Listed here are 7 point defects in crystals that contain platinum with their change in volume per atom and distance to the site's neighbours, all calculated with LDA using VASP 6.6.1.

| crystal | crystal structure | defect | change in volume (%) | mean distance to neighbours (Å) |
|---|---|---|---|---|
| CuPt | P3m1 | 8.33% Co | −0.2 | 2.60 |
| NiPtSi2 | Pmn2_1 | Zn-doped, cell of 32 atoms | 1.6 | 2.64 |
| PdPt | R-3m | Li-doped, cell of 32 atoms | −0.6 | 2.69 |
| PtSi | Pnma | 6.25% Zn | 0.0 | 2.64 |
| Pd3Pt5 | P2/m | 16.7% In | 1.7 | 2.76 |
| In2Pt | antifluorite | 25% Sn | 6.4 | 2.93 |
| Pt3IrMo4 | Pmm2 | 25% Ta | 1.8 | 2.77 |

Where the distance to the site's neighbours is larger, the change in volume per atom is generally larger too. Li-doped PdPt is an exception: its distance to the site's neighbours is larger than that of Zn-doped NiPtSi2 (2.69 Å against 2.64 Å), yet its change in volume per atom is smaller (−0.6 % against 1.6 %).